## Crystals of space group P-1: maximum zone-centre phonon frequency without LO shift, longitudinal speed of sound, minimum optical phonon frequency and Young's modulus

The table below lists the maximum zone-centre phonon frequency without LO shift, longitudinal speed of sound, minimum optical phonon frequency and Young's modulus of 11 crystals of space group P-1, all calculated with PET-OMAD-S in UPET.

```
crystal	max. phonon at Γ, no LO shift (cm⁻¹)	longitudinal speed of sound (km/s)	min. optical phonon at Γ (cm⁻¹)	Young's modulus (GPa)
ScV2GaO8	842	6.579	93	149.88
TaVS5	442	4.635	65	97.78
RuSb4	223	4.292	58	112.46
CuIr	322	4.263	31	143.39
HfWO4	730	5.849	127	263.98
V4AgBiO12	961	4.139	60	63.44
RuAs4	294	5.406	97	176.71
La3SiI5	556	1.905	15	13.55
La3GeI5	325	1.998	17	13.94
V2AlGaO8	846	7.584	122	221.26
V2GaBiO8	878	4.799	58	106.96
```

Crystals with a higher minimum optical phonon frequency mostly have a higher longitudinal speed of sound as well. Not every pair fits. V4AgBiO12 has a minimum optical phonon frequency of 60 cm⁻¹ and RuSb4 one of 58 cm⁻¹, so the minimum optical phonon frequency of V4AgBiO12 is higher, but the longitudinal speed of sound of V4AgBiO12 is lower: 4.139 km/s, compared with 4.292 km/s for RuSb4. Among the crystals that contain gallium, 3 in all, the mean longitudinal speed of sound is 6.321 km/s, while the remaining crystals average 4.061 km/s.